Calculations with PBE in the unnamed code gave shear modulus and mean nearest-neighbour distance for 10 crystals that contain nitrogen. The table collects the results. The column of mean atomic mass needs no calculation. The formula fixes it.

```
crystal           mean atomic mass (u)  shear modulus (GPa)  mean nearest-neighbour distance (Å)
Hf3N4 (Fd-3m)                       84                 95.1                                 2.12
ZrHfCN (Pmn2_1)                     74                146.6                                 2.30
Zr3Hf3N8 (Imm2)                     66                 89.9                                 2.13
ZrNbCN (P4mm)                       53                159.3                                 2.24
YSc2In2N5 (Immm)                    48                108.8                                 2.29
InBPN (P3m1)                        43                 73.3                                 1.83
GaN (P6_3/mmc)                      42                 80.5                                 1.92
Y2Al2GaInN6 (P1)                    42                 58.6                                 2.00
Sc5In2N7 (C2/m)                     39                121.0                                 2.24
AlGaPN (P222_1)                     35                 64.2                                 2.09
```

Of the crystals in the table, ZrNbCN has the highest shear modulus, at 159.3 GPa. The lowest shear modulus belongs to Y2Al2GaInN6, at 58.6 GPa. The shear modulus and the mean nearest-neighbour distance tend to rise together in this table. Compare InBPN with Y2Al2GaInN6. The shear modulus of InBPN is higher: 73.3 GPa against 58.6 GPa. The mean nearest-neighbour distance of InBPN is smaller: 1.83 Å against 2.00 Å.

Some crystals in this set exist only on paper. Calculations of this kind cannot tell which ones can be made.